For 11 chlorine-doped crystals we give the maximum gap near the Fermi level and change in volume per atom. All values were computed with rev-vdW-DF2 using VASP 6.6.1.

| crystal | crystal structure | defect | max. gap near the Fermi level (eV) | change in volume (%) |
|---|---|---|---|---|
| WMoSe2S2 | P-6m2 | Cl-doped, cell of 24 atoms | 0.39 | 0.688 |
| WMoTe3S | P3m1 | Cl-doped, cell of 24 atoms | 0.44 | 0.634 |
| Sb2Se3 | Pnma | Cl-doped, cell of 40 atoms | 0.68 | 0.534 |
| GeSb2Te2Se2 | R3m | Cl-doped, cell of 28 atoms | 0.31 | 0.505 |
| W2Te3S | P3m1 | Cl-doped, cell of 24 atoms | 0.39 | 0.369 |
| PtSnS4 | C2/m | Cl-doped, cell of 36 atoms | 0.48 | 0.093 |
| MoTeSe | P-6m2 | Cl-doped, cell of 24 atoms | 0.42 | 0.061 |
| GeBi2Sb2Te7 | P3m1 | Cl-doped, cell of 36 atoms | 0.25 | 0.023 |
| WSe2 | P6_3/mmc | Cl-doped, cell of 24 atoms | 0.27 | -0.572 |
| Mo4Se7S | Pm | Cl-doped, cell of 24 atoms | 0.58 | -0.884 |
| W2Mo2Te5Se3 | P3m1 | Cl-doped, cell of 36 atoms | 0.44 | -1.358 |

Across this table, the maximum gap near the Fermi level gives no clear guide to the change in volume per atom. The extremes of maximum gap near the Fermi level are Cl-doped Sb2Se3 with 0.68 eV and Cl-doped GeBi2Sb2Te7 with 0.25 eV.